Below, 7 crystals of the Cu3Au type with their mean nearest-neighbour distance and linear thermal expansion coefficient at 300 K, each value calculated at the PET-OMAD-S level in UPET 0.3.1.

```
crystal,mean nearest-neighbour distance (Å),linear thermal expansion at 300 K (×10⁻⁶/K)
TaIr3,2.7452,6.0
NbIr3,2.7461,6.0
VIr3,2.6825,7.2
PdRh3,2.6880,8.5
ZrRh3,2.7582,10.1
ScPt3,2.7934,11.2
SrCa3,3.9367,22.4
```

Mean nearest-neighbour distance ranges from 2.6825 Å for VIr3 to 3.9367 Å for SrCa3. In most cases, the crystal with the larger linear thermal expansion coefficient at 300 K also has the larger mean nearest-neighbour distance. PdRh3 and NbIr3 do not fit the tendency. The linear thermal expansion coefficient at 300 K of PdRh3 is larger (8.5 ×10⁻⁶/K against 6.0 ×10⁻⁶/K), while its mean nearest-neighbour distance is smaller (2.6880 Å against 2.7461 Å).